Below are 9 crystals that contain cobalt with their density and net spin moment per atom. Every value comes from a PBEsol calculation in VASP 6.6.1.

```
crystal,density (g/cm³),net moment per atom (μB)
CoCu2Ag3Sn2 (R3m),9.72,0.165
Mg3CoF8 (Cmmm),3.56,0.250
Ba4Co2P3Cl3 (C2/m),4.28,0.299
CoNi2Pd (Pmm2),10.11,0.859
Co2NiCu (R-3m),9.40,0.936
Co5Cu3 (Fmm2),9.37,1.009
Co4PdPt2Rh (P2/m),13.57,1.101
Mn2AlCo4Ge (P4/mmm),8.25,1.125
Fe2CoNi4Pd (Pmma),9.49,1.286
```

- Co4PdPt2Rh has the highest density in the table, 13.57 g/cm³, and Mg3CoF8 has the lowest, at 3.56 g/cm³.
- No clear connection between the net spin moment per atom and the density appears among these crystals.
- Among the 3 crystals that contain palladium, the mean density is 11.06 g/cm³. The other crystals give a mean of 7.43 g/cm³.

A calculated result does not mean that the crystal can be made. Some of these crystals are so far only on paper.